**Calculated density, lattice parameter a and formation energy for crystals of space group C2 that contain copper**

The table lists the density, lattice parameter a and formation energy of 9 crystals of space group C2 that contain copper, calculated with SevenNet-0 in SevenNet 0.13.0. Mean atomic masses are obtained from the formula and are not results of the calculations.

```
crystal        density (g/cm³)  mean atomic mass (u)  a (Å)  formation energy (eV/atom)
Al8NiCu3                  4.38                  38.8  7.531                       -0.26
Al8CoCu3                  4.41                  38.8  7.532                       -0.27
Al8Cu3Pt                  5.47                  50.1  7.869                       -0.34
Al8Cu3Rh                  4.68                  42.5  7.783                       -0.35
Al8Cu3Ir                  5.48                  49.9  7.842                       -0.35
Ga2CuAgTe2Se2             5.57                  90.5  8.490                       -0.37
CoNiCuRh                  9.75                  71.0  8.379                        0.10
NiCu                      9.01                  61.1  8.685                        0.02
CuPt                     15.34                 129.3  9.378                       -0.15
```

A larger lattice parameter a is, in most cases, accompanied by a higher mean atomic mass. The trend does not hold for NiCu and Ga2CuAgTe2Se2. Although the lattice parameter a of NiCu is larger (8.685 Å compared with 8.490 Å), its mean atomic mass is lower, at 61.1 u against 90.5 u.